**Crystals of space group Ama2: formation energy, longitudinal speed of sound and transverse speed of sound**

For 14 crystals of space group Ama2, the table gives formation energy, longitudinal speed of sound and transverse speed of sound as calculated with MACE-MPA-0 in MACE.

```
crystal	formation energy (eV/atom)	longitudinal speed of sound (km/s)	transverse speed of sound (km/s)
GaCd2AgO4	-1.192	4.313	1.65
Mg2SiSnN4	-0.734	7.610	4.17
Zn2GaAgS4	-0.623	4.603	2.23
AlInAg2Se4	-0.499	3.391	1.50
In2CdTe2Se2	-0.486	2.795	1.53
AlCuTe2	-0.336	3.829	1.98
SnPb2Te4	-0.273	1.787	0.81
Cr2MoSi	-0.251	7.288	3.97
TaNb2Sb	-0.235	5.538	2.86
VMnBe	-0.194	6.937	3.57
CdCu2GeTe4	-0.159	3.062	1.41
Ni2CuSn	-0.123	4.737	2.36
MgGeSbAs	-0.119	3.667	1.54
MgMn2Ir	-0.028	4.080	2.09
```

As a rule, where the longitudinal speed of sound is higher, the transverse speed of sound is higher too. Against this tendency, GaCd2AgO4 has a higher longitudinal speed of sound than AlCuTe2 (4.313 km/s against 3.829 km/s) and yet a lower transverse speed of sound (1.65 km/s against 1.98 km/s).